Below you'll find volume per atom and density for 10 crystals of space group R3m. These are calculated values. I used VASP with PBEsol. I didn't calculate the mean atomic mass. It's taken from the formula of each crystal. One caveat: some of these crystals exist only on paper. Whether all of them can be made is not shown by these calculations.

```
crystal      mean atomic mass (u)  volume per atom (Å³)  density (g/cm³)
NbC                         52.46                  13.8             6.33
Al4AsP2N                    32.35                  18.3             2.93
BaHfO2                      86.95                  19.7             7.34
Ga4InP5                     54.86                  21.1             4.32
BaCaBr2F2                   62.54                  25.8             4.02
Al5Sb3AsP                   60.61                  26.1             3.85
BaZrPI                      96.61                  28.2             5.69
In7Sb4P3                    98.84                  30.5             5.38
CdHg6Te4Se3                147.38                  32.1             7.63
Mg4CdTe5                    84.76                  33.6             4.19
```

The largest volume per atom in the table belongs to Mg4CdTe5 (33.6 Å³). The smallest belongs to NbC (13.8 Å³). Mean atomic mass and volume per atom tend to go together. Where the mean atomic mass is higher, the volume per atom is usually larger too. Al5Sb3AsP and BaHfO2 are a counterexample. With 86.95 u against 60.61 u, BaHfO2 has the higher mean atomic mass. But its volume per atom is smaller: 19.7 Å³, against 26.1 Å³ for Al5Sb3AsP.